For 13 crystals of space group P-6m2, we calculated the minimum optical phonon frequency, c-axis Drude plasma energy, bulk modulus and formation energy with PBEsol, using the unnamed code. The results are collected in the following table.

```
crystal  min. optical phonon at Γ (cm⁻¹)  c-axis Drude plasma energy (eV)  bulk modulus (GPa)  formation energy (eV/atom)
Nb2VCN2                            164.2                              1.7              317.45                       −0.92
TiAl2Cu                            125.6                              1.7              118.20                       −0.25
TiAl2Ag                             93.3                              2.1              115.14                       −0.24
TiV2CN2                            193.8                              2.5              302.88                       −1.03
Nb2AsP                             209.4                              2.6              186.20                       −0.92
TiAl2Rh                            132.6                              3.5              138.16                       −0.52
TiTaAg2                             61.4                              4.1              144.99                        0.21
ZrTaCu2                             58.9                              4.1              137.67                        0.24
InPd2Sb                            112.7                              4.6              120.28                       −0.46
W2SiB                              149.3                              5.5              268.70                       −0.10
InAg2Sb                             85.3                              5.6               76.22                        0.01
GaAg2Au                             49.3                              6.8              121.31                       −0.05
InCuAg2                             50.7                              7.9               98.31                        0.12
```

The minimum optical phonon frequency is highest for Nb2AsP (209.4 cm⁻¹) and lowest for GaAg2Au (49.3 cm⁻¹). The formation energy and the minimum optical phonon frequency tend to move in opposite directions: where the formation energy is higher, the minimum optical phonon frequency is usually lower.

This does not hold for TiTaAg2 and GaAg2Au. The formation energy of TiTaAg2 is higher (0.21 eV/atom against −0.05 eV/atom), but its minimum optical phonon frequency of 61.4 cm⁻¹ is higher than the 49.3 cm⁻¹ of GaAg2Au. Among the entries, 5 crystals contain silver. Their minimum optical phonon frequency averages 68.0 cm⁻¹, and that of the other crystals 143.3 cm⁻¹.